Calculated with LDA in GPAW: minimum direct gaps for 8 crystals of space group Pmc2_1. Before these runs, each structure was relaxed with rev-vdW-DF2. The mean atomic mass column comes from the formula, not from the calculations.

| crystal | mean atomic mass (u) | minimum direct gap (eV) |
|---|---|---|
| GeSnTeSe | 99.48 | 0.613 |
| Sn2SeS | 87.11 | 0.758 |
| WMoTe3S | 115.77 | 0.805 |
| GeSnSeS | 75.59 | 0.807 |
| HfWO5 | 63.19 | 0.986 |
| TiWO5 | 44.53 | 1.267 |
| WCl2O2 | 57.35 | 1.666 |
| WMoO6 | 46.97 | 2.235 |

Minimum direct gap is largest for WMoO6 (2.235 eV) and smallest for GeSnTeSe (0.613 eV). A higher mean atomic mass generally goes with a smaller minimum direct gap here, though not in every case. One exception: the mean atomic mass of WMoTe3S is higher than that of GeSnTeSe, 115.77 u against 99.48 u, yet its minimum direct gap, 0.805 eV, is larger than 0.613 eV.